Selenium-doped crystals and their calculated gap between filled and empty levels and maximum atomic spin moment

This brief covers 17 selenium-doped crystals. Their gap between filled and empty levels and maximum atomic spin moment, as listed in the table, were calculated with r2SCAN in the unnamed code.

```
crystal    crystal structure                                                               defect  gap between filled and empty levels (eV)  max. spin moment of an atom (μB)
Ba2LaRuO6                R-3                                           Se-doped, cell of 30 atoms                                       0.7                              1.80
MgCN2                   R-3m                                           Se-doped, cell of 64 atoms                                       0.0                              0.19
K2PdBr4               P4/mmm                                           Se-doped, cell of 28 atoms                                       0.5                              0.35
KClO3                 P2_1/m                                           Se-doped, cell of 40 atoms                                       1.3                              0.20
ZnAl2O4               spinel                                           Se-doped, cell of 56 atoms                                       0.0                              0.38
CsAuBr3               I4/mmm                                           Se-doped, cell of 30 atoms                                       0.0                              0.40
Mg2PN3                Cmc2_1                                           Se-doped, cell of 36 atoms                                       0.6                              0.10
AgBC4N4                P-43m                                           Se-doped, cell of 40 atoms                                       0.0                              0.41
K2PtCl4               P4/mmm                                           Se-doped, cell of 28 atoms                                       0.6                              0.31
Th2BrN2Cl             P2_1/m                                           Se-doped, cell of 24 atoms                                       0.0                              0.40
ZnI2                       –                                    Se-doped, sheet, cell of 36 atoms                                       1.0                              0.42
Ac2BrClO2               P4mm                                           Se-doped, cell of 24 atoms                                       0.6                              0.64
K2BrClO6                 R3m                                           Se-doped, cell of 40 atoms                                       0.7                              0.17
Rb3Cr2Cl9           P6_3/mmc                                           Se-doped, cell of 28 atoms                                       0.7                              2.65
KCl                rock salt                                           Se-doped, cell of 32 atoms                                       0.0                              0.72
GaN                 wurtzite                                           Se-doped, cell of 36 atoms                                       0.7                              0.38
Cs2RbF3                 Fmmm  Se-doped, −1.2% biaxial strain in the (110) plane, cell of 30 atoms                                       0.9                              0.72
```

Of all entries, the maximum atomic spin moment is largest for Se-doped Rb3Cr2Cl9, at 2.65 μB, and smallest for Se-doped Mg2PN3, at 0.10 μB. For these crystals, maximum atomic spin moment and gap between filled and empty levels vary largely independently of one another.